For 12 crystals that contain ruthenium, the formation energy, volume per atom and density come from calculations with vdW-DF-C09 in SIESTA. The table collects them. The formula alone gives the mean atomic mass. No calculation was needed for it.

| crystal | structure | formation energy (eV/atom) | volume per atom (Å³) | density (g/cm³) | mean atomic mass (u) |
|---|---|---|---|---|---|
| RuW | WC type | 0.0941 | 14.65 | 16.15 | 142.5 |
| Pt2RuTe6 | C2/m | −0.1724 | 24.85 | 9.33 | 139.6 |
| Ni2PdRu2Si10 | R3m | −0.3112 | 14.66 | 5.34 | 47.1 |
| CoPtRu2Si8 | R3m | −0.3520 | 14.78 | 6.37 | 56.7 |
| CoNiRu2Si8 | R3m | −0.3547 | 14.06 | 5.36 | 45.4 |
| CoNi2Ru2Si10 | R3m | −0.3720 | 13.91 | 5.25 | 44.0 |
| Ru4Si3Ge | R3 | −0.5219 | 13.43 | 8.67 | 70.1 |
| Al8CoNiRh2Ru4 | Cmmm | −0.7394 | 13.01 | 7.53 | 59.0 |
| RuBiO3 | R3c | −1.1862 | 12.01 | 9.90 | 71.6 |
| RuO2 | Pa-3 | −1.3916 | 9.40 | 7.84 | 44.4 |
| SrRuO3 | Cmcm | −2.1237 | 11.97 | 6.57 | 47.3 |
| SrRuO3 | cubic perovskite | −2.1263 | 12.07 | 6.51 | 47.3 |

- At the top of the range in formation energy is RuW, with 0.0941 eV/atom. At the bottom is SrRuO3 (cubic perovskite), with −2.1263 eV/atom.
- In general, a larger volume per atom goes with a higher formation energy.
- CoPtRu2Si8 and RuW go against this. CoPtRu2Si8 has a larger volume per atom (14.78 Å³ against 14.65 Å³), yet its formation energy is lower (−0.3520 eV/atom against 0.0941 eV/atom).
- The volume per atom of RuBiO3 is 12.01 Å³, close to the 12.07 Å³ of SrRuO3 (cubic perovskite). The formation energy, however, is −1.1862 eV/atom for RuBiO3 and −2.1263 eV/atom for SrRuO3 (cubic perovskite).
- The 4 crystals that contain oxygen have a mean formation energy of −1.7069 eV/atom. The others have a mean of −0.3412 eV/atom.